Values of electron affinity, band gap and ionisation energy in films with (11-20) faces

For 7 films with (11-20) faces, the electron affinity, band gap and ionisation energy given below were calculated with PBEsol+D3 using SIESTA 5.4.2. The crystal structures were relaxed beforehand with PBEsol.

| crystal | crystal structure | film | electron affinity (eV) | band gap (eV) | ionisation energy (eV) |
|---|---|---|---|---|---|
| K2SBr2O5(11-20) | – | 12 Å, S at the surface | 3.12 | 3.045 | 6.167 |
| CsLuS2(11-20) | P6_3/mmc | 3.9 Å | 1.92 | 2.924 | 4.844 |
| Al2O3(11-20) | R-3c | 4.8 Å | 3.86 | 2.915 | 6.773 |
| GaBiO3(11-20) | R3c | 8.3 Å | 4.11 | 2.260 | 6.367 |
| Mg3ZnS4(11-20) | R-3m | 9.1 Å | 3.60 | 1.246 | 4.848 |
| AlIn3P4(11-20) | P3m1 | 6.1 Å | 4.24 | 1.193 | 5.432 |
| GaSb(11-20) | wurtzite | 6.5 Å | 4.36 | 0.514 | 4.871 |

The electron affinity ranges from 1.92 eV for CsLuS2(11-20) to 4.36 eV for GaSb(11-20). As the band gap increases, the electron affinity tends to decrease. K2SBr2O5(11-20) has a larger band gap than CsLuS2(11-20) (3.045 eV against 2.924 eV), yet its electron affinity is larger, at 3.12 eV against 1.92 eV. Averaged over the 3 crystals that contain sulfur, the electron affinity is 2.88 eV, compared with 4.14 eV for the remaining entries.